### Calculated band gap on the k-point mesh and net spin moment per atom for crystals that contain phosphorus

The band gap on the k-point mesh and net spin moment per atom of 12 crystals that contain phosphorus follow. They were calculated with VASP 6.6.1, using PBE+U. Gaps under 0.1 eV are given as zero.

```
crystal,gap on the k-point mesh (eV),net moment per atom (μB)
EuAu4As4P2 (C2/c),0.00,0.65
Eu2AuAsP (Cmc2_1),0.00,2.77
Eu3GaP3 (Cmce),0.00,3.00
LaGdSiP9 (P2_1/m),0.00,0.61
NaEu2AlP3 (C2/m),0.12,2.00
MnCuP2O7 (P2_1),0.30,0.36
MnCrP2O8 (P2_1/m),0.85,0.58
MnP2O7 (P2_1),0.95,0.30
RbFe2P6O18 (P-1),1.32,0.04
V2HgP4O14 (P-1),1.40,0.19
Cs2Co2P2O7 (Imm2),2.63,0.00
KMnP3O9 (P-6c2),4.34,0.00
```

In most cases a larger net spin moment per atom goes with a smaller band gap on the k-point mesh. This is a tendency, not a law. Compare NaEu2AlP3 and LaGdSiP9. The net spin moment per atom of NaEu2AlP3 is larger: 2.00 μB against 0.61 μB. But its band gap on the k-point mesh is larger: 0.12 eV against 0.00 eV.